Crystals that contain potassium: effective hole mass, density, formation energy and effective electron mass

The table below lists the effective hole mass, density, formation energy and effective electron mass of 7 crystals that contain potassium, which we calculate with PBE in VASP.

\begin{tabular}{lrrrr}
\hline
crystal & hole mass (mₑ) & density (g/cm³) & formation energy (eV/atom) & electron mass (mₑ) \\
\hline
K5Ca2P3 (I4/mmm) & 0.6 & 1.919 & -0.5241 & 0.200 \\
K3Na2Br5 (I4/mmm) & 1.5 & 2.753 & -1.7275 & 0.379 \\
K4NbVAg2S8 (F222) & 1.6 & 2.847 & -0.9896 & 3.737 \\
KLiZrS3 (Cmcm) & 0.5 & 2.873 & -1.4995 & 0.598 \\
KScSn2O6 (Amm2) & 1.6 & 5.019 & -1.9312 & 0.218 \\
KLiNbBiO6 (R3) & 2.4 & 5.447 & -1.7980 & 0.465 \\
KYSn2O6 (P4/mmm) & 1.7 & 5.678 & -2.0200 & 0.204 \\
\hline
\end{tabular}

The density and the formation energy largely run against each other: a higher density usually comes with a lower formation energy. The tendency does not hold for K4NbVAg2S8 and K3Na2Br5. With 2.847 g/cm³ against 2.753 g/cm³, K4NbVAg2S8 has the higher density, yet its formation energy is higher: -0.9896 eV/atom against -1.7275 eV/atom.

The formation energy ranges from -2.0200 eV/atom for KYSn2O6 to -0.5241 eV/atom for K5Ca2P3. For the crystals that contain oxygen, 3 in number, the mean formation energy is -1.9164 eV/atom, while the remaining crystals average -1.1852 eV/atom.